The following table gives the volume per atom and density of 12 crystals that contain vanadium, as calculated with PBEsol in GPAW. The mean atomic mass required no calculation of the crystal and was obtained from the formula alone.

| crystal | volume per atom (Å³) | mean atomic mass (u) | density (g/cm³) |
|---|---|---|---|
| NbV2WSi4 (Pmm2) | 14.043 | 61.4 | 7.26 |
| V2InB2 (Cmmm) | 11.274 | 47.7 | 7.02 |
| LuVGe4 (F222) | 16.605 | 86.1 | 8.61 |
| TaV3B4 (Pm) | 9.527 | 47.1 | 8.21 |
| LaYV2O6 (Pmn2_1) | 11.453 | 42.6 | 6.17 |
| Sc2V2AlGaAs2 (P2_1) | 16.239 | 54.8 | 5.60 |
| Zr2V (P-6m2) | 19.201 | 77.8 | 6.73 |
| Ti2V2CN (I-4m2) | 11.789 | 37.3 | 5.25 |
| VPt3 (I4/mmm) | 14.439 | 159.0 | 18.29 |
| Ta2NbVO8 (Cmm2) | 11.362 | 52.8 | 7.72 |
| TiVCrN3 (P3m1) | 8.775 | 32.1 | 6.08 |
| HfTa2V2C5 (Immm) | 10.417 | 70.2 | 11.20 |

The mean atomic mass and the density tended to rise together: where the mean atomic mass was higher, the density was usually higher as well. A comparison of Zr2V and TaV3B4 gave a contrary result: Zr2V had a higher mean atomic mass (77.8 u, against 47.1 u for TaV3B4), but its density was lower (6.73 g/cm³, against 8.21 g/cm³). Although its atoms were heavier, Zr2V was the less dense of the two because they took up more room, with a volume per atom of 19.201 Å³ against 9.527 Å³ for TaV3B4. The highest density in the table was found for VPt3 (18.29 g/cm³), the lowest for Ti2V2CN (5.25 g/cm³).